Table of density of states near the Fermi level and work function for films that contain germanium

Using GPAW at the LDA level, the density of states near the Fermi level and work function were obtained for 13 films that contain germanium. They are listed below. The crystal structures had previously been relaxed with r2SCAN.

| crystal | crystal structure | film | DOS within 0.2 eV of the Fermi level (states/eV per atom) | work function (eV) |
|---|---|---|---|---|
| Li2CdGe(110) | Heusler | 4.5 Å | 0.3 | 3.59 |
| Sc5GeTe4(100) | I4/m | 9.1 Å | 0.7 | 3.60 |
| BaAg2Ge2(100) | I4/mmm | 9.1 Å | 0.4 | 3.92 |
| ZrTiSi2Ge2(100) | C2 | 6.6 Å | 0.6 | 4.37 |
| TiGe2(001) | Fddd | 13.1 Å | 0.7 | 4.39 |
| TiTaSi2Ge2(110) | F222 | 8.5 Å | 0.6 | 4.41 |
| HfNiGe2(100) | Pmn2_1 | 5.8 Å | 0.5 | 4.44 |
| Ti2Ag2SiGe(100) | Pmn2_1 | 7.6 Å | 1.0 | 4.51 |
| TiNiSiGe(100) | Pmn2_1 | 7.7 Å | 0.5 | 4.54 |
| IrGe(010) | Pnma | 7.1 Å | 0.5 | 4.97 |
| NiGe(010) | Pnma | 3.5 Å | 0.8 | 5.02 |
| Pt2SiGe(100) | Pmn2_1 | 5.4 Å | 0.5 | 5.04 |
| NiIrSiGe(110) | Pmm2 | 4.5 Å | 0.6 | 5.19 |

The work function and the density of states near the Fermi level appear unrelated for these crystals. The mean work function is 4.80 eV over the 4 crystals that contain nickel and 4.31 eV over the remainder.